For 14 crystals that contain magnesium, minimum direct gaps were calculated with mBJ in VASP. The table sums up what came out. Before these calculations, the structures were relaxed with a different method, PBEsol. The mean atomic mass in the table is not a calculated result. It follows directly from the formula.

| crystal | minimum direct gap (eV) | mean atomic mass (u) |
|---|---|---|
| MgZnAl4O8 (F-43m) | 6.21 | 23 |
| Mg2TiO4 (spinel) | 5.40 | 23 |
| MgS (P6_3mc) | 5.09 | 28 |
| Mg2ZnO3 (P-3m1) | 5.08 | 27 |
| Mg2ZnO3 (Pmmm) | 4.55 | 27 |
| MgZnIn4O8 (F-43m) | 3.71 | 48 |
| Mg3Zn2CdO6 (P3m1) | 3.21 | 34 |
| MgGa2GeN4 (Pmm2) | 2.26 | 37 |
| Mg3Zn2SnO6 (Cm) | 2.09 | 35 |
| Mg6SbPN2 (P4/mmm) | 1.90 | 33 |
| MgCdCu4Si2Se8 (Pm) | 1.39 | 67 |
| MgGeN2 (R3m) | 1.36 | 31 |
| MgSnSeS (R3m) | 1.31 | 64 |
| Mg2Hg3Te5 (Imm2) | 1.12 | 129 |

Sorting by minimum direct gap mostly sorts by mean atomic mass in reverse: crystals with a larger minimum direct gap generally show a lower mean atomic mass. The trend breaks for MgZnIn4O8 and MgGeN2. With 3.71 eV against 1.36 eV, the minimum direct gap of MgZnIn4O8 is larger, while its mean atomic mass of 48 u is higher than the 31 u of MgGeN2.